# Calculated minimum direct gaps of crystals of space group R-3m

For 14 crystals of space group R-3m we calculated the minimum direct gaps with LDA in FLEUR MaX-R8.1. The values are set out in the following table. Before these calculations, all structures had been relaxed using r2SCAN+D3(BJ). The mean atomic mass is derived from the formula, not from the calculations.

\begin{tabular}{lrr}
\hline
crystal & minimum direct gap (eV) & mean atomic mass (u) \\
\hline
ZnBr2 & 3.1 & 75.1 \\
La2SeCl2F2 & 2.5 & 66.5 \\
Bi2Te2S & 0.2 & 141.0 \\
MgTe & 2.0 & 76.0 \\
Bi2Te2Se & 0.2 & 150.4 \\
HgBr2 & 1.5 & 120.1 \\
BTe & 2.4 & 69.2 \\
Bi2Te3 & 0.3 & 160.2 \\
BS & 3.0 & 21.4 \\
CdCl2 & 3.4 & 61.1 \\
ZrS2 & 1.4 & 51.8 \\
Bi2Se3 & 0.2 & 131.0 \\
Sb2S3 & 0.3 & 67.9 \\
ScHO2 & 4.3 & 19.5 \\
\hline
\end{tabular}

A larger minimum direct gap tends to go with a lower mean atomic mass, although not in every case. ZnBr2 and ZrS2 are an exception: the minimum direct gap of ZnBr2 is larger (3.1 eV against 1.4 eV), but its mean atomic mass of 75.1 u is higher than that of ZrS2 (51.8 u).